# Calculated ionisation energy and band gap of films that contain cadmium

The table below lists the ionisation energy and band gap of 7 films that contain cadmium, all calculated with revPBE in SIESTA. Before these calculations, all structures were relaxed with PBEsol.

```
crystal          crystal structure   film  ionisation energy (eV)  band gap (eV)
MnCdTe2(11-20)               P-3m1  4.1 Å                     5.0           0.66
CdGeP2(110)                  I-42d  4.0 Å                     5.4           1.29
Mg2CdO3(100)                  C2/m  6.6 Å                     4.4           1.80
Cd3TeSeS(11-20)               P3m1  6.5 Å                     5.4           1.85
CdHgTeS(11-20)                 R3m  4.4 Å                     5.4           2.11
HgCdSe2(11-20)                P3m1  4.3 Å                     5.6           2.13
CdTiO3(10-11)                  R-3  8.7 Å                     5.7           2.77
```

The band gap and the ionisation energy broadly go together: where the band gap is larger, the ionisation energy is usually higher as well. The tendency breaks down for Mg2CdO3(100) and MnCdTe2(11-20): Mg2CdO3(100) has the larger band gap of the two (1.80 eV against 0.66 eV), yet its ionisation energy (4.4 eV) is lower than that of MnCdTe2(11-20) (5.0 eV). Of the crystals in the table, CdTiO3(10-11) has the highest ionisation energy, at 5.7 eV, and Mg2CdO3(100) the lowest, at 4.4 eV.